## Calculated minimum direct gap, volume per atom and density for crystals that contain copper

Here are 10 crystals that contain copper with their minimum direct gap, volume per atom and density. The values come from optB88-vdW calculations run in SIESTA 5.4.2.

| crystal | minimum direct gap (eV) | volume per atom (Å³) | density (g/cm³) |
|---|---|---|---|
| ScTi2CuO6 (I-42m) | 0.9 | 10.7 | 4.67 |
| CuScO2 (P6_3/mmc) | 2.5 | 12.9 | 4.52 |
| CuAgO (P4_322) | 0.2 | 15.9 | 6.53 |
| Li2CuCl3 (P-3m1) | 2.7 | 17.1 | 2.98 |
| CuBr (P4/nmm) | 1.1 | 22.2 | 5.36 |
| Mg2ScCuS4 (I-42m) | 2.3 | 22.3 | 2.65 |
| Mg2InCuS4 (I-42m) | 1.1 | 22.7 | 3.25 |
| CuAg3Cl4 (P-43m) | 0.7 | 25.5 | 4.31 |
| K2CuAs (Cmcm) | 1.3 | 27.4 | 3.28 |
| Zn2GaCuTe4 (I-42m) | 0.5 | 28.8 | 5.59 |

CuAgO has the highest density in the table at 6.53 g/cm³, and Mg2ScCuS4 the lowest at 2.65 g/cm³. There is a rough inverse trend. A larger minimum direct gap usually comes with a lower density. This does not hold for CuScO2 and Mg2InCuS4, though: the minimum direct gap of CuScO2 is larger (2.5 eV compared with 1.1 eV), yet its density is higher than that of Mg2InCuS4 (4.52 g/cm³ compared with 3.25 g/cm³).